Here are calculated values for 12 crystals that contain phosphorus, covering density of states near the Fermi level and mean nearest-neighbour distance, obtained with PBE using Quantum ESPRESSO.

```
crystal            DOS within 0.2 eV of the Fermi level (states/eV per atom)  mean nearest-neighbour distance (Å)
Zr2CoP (P2_1/m)                                                          0.8                                 2.49
Ca2SbPSe6 (Fm-3m)                                                        0.7                                 2.70
BaMnBiP (I4/mmm)                                                         0.7                                 2.89
TaNbPC (P-6m2)                                                           0.5                                 2.33
Ga2PCl (R-3m)                                                            0.3                                 2.66
MoPH (P-6m2)                                                             0.3                                 2.12
CaRu2P2 (I4/mmm)                                                         0.3                                 2.50
ZnSiAsP (R3m)                                                            0.3                                 2.35
WP2 (Cmc2_1)                                                             0.2                                 2.28
MoP2 (Cmc2_1)                                                            0.2                                 2.28
Ga3AsPN (P3m1)                                                           0.1                                 2.21
InBP2 (R3m)                                                              0.1                                 2.14
```

Looking at the mean nearest-neighbour distance, the extremes are BaMnBiP at 2.89 Å and MoPH at 2.12 Å. On the whole, a larger mean nearest-neighbour distance goes along with a higher density of states near the Fermi level in this set.

This does not hold for WP2 and MoPH: the mean nearest-neighbour distance of WP2 is larger (2.28 Å compared with 2.12 Å), but its density of states near the Fermi level is lower, 0.2 states/eV per atom against 0.3 states/eV per atom. The same happens with Ga2PCl and TaNbPC, where Ga2PCl has a larger mean nearest-neighbour distance of 2.66 Å against 2.33 Å for TaNbPC and still ends up with a lower density of states near the Fermi level, 0.3 states/eV per atom as opposed to 0.5 states/eV per atom. Despite a very similar mean nearest-neighbour distance, 2.49 Å and 2.50 Å, the density of states near the Fermi level of Zr2CoP (0.8 states/eV per atom) is clearly different from that of CaRu2P2 (0.3 states/eV per atom).

Calculations like these do not tell us whether all of these crystals can actually be made, and some of them exist only on paper.